## Crystals of three elements compared by maximum atomic spin moments

For 14 crystals of three elements, the maximum atomic spin moments were calculated with VASP 6.6.1 at the PBE level and are given in the table. Unlike the other columns, the mean atomic mass is not calculated but taken from the formula.

```
crystal   structure  mean atomic mass (u)  max. spin moment of an atom (μB)
NiB3C        P2_1/c                    21                              0.00
Cr2MoO9       P-3m1                    29                              0.10
V11CoB8        P2/m                    35                              1.23
SrMn2Al9     P6/mmm                    37                              1.44
ZnCuO2        P-6m2                    40                              0.09
Sr3Mn8B6       Fmmm                    45                              2.46
V4Ni2C        Fd-3m                    48                              0.00
Ni3GeB       I4/mcm                    52                              0.00
MnFe6Co      I4/mmm                    56                              2.26
Ti2InNi2   P4_2/mnm                    66                              0.00
Co4NiRh2       Imm2                    71                              1.78
Mn3IrN        Pm-3m                    74                              2.83
FeNiPt           Cm                   103                              2.91
Hf4FeP       P4/mcc                   133                              0.00
```

A clear trend of the mean atomic mass with the maximum atomic spin moment is not found for these crystals. Separating the 4 crystals that contain manganese from the others gives mean maximum atomic spin moments of 2.25 μB and 0.61 μB, respectively.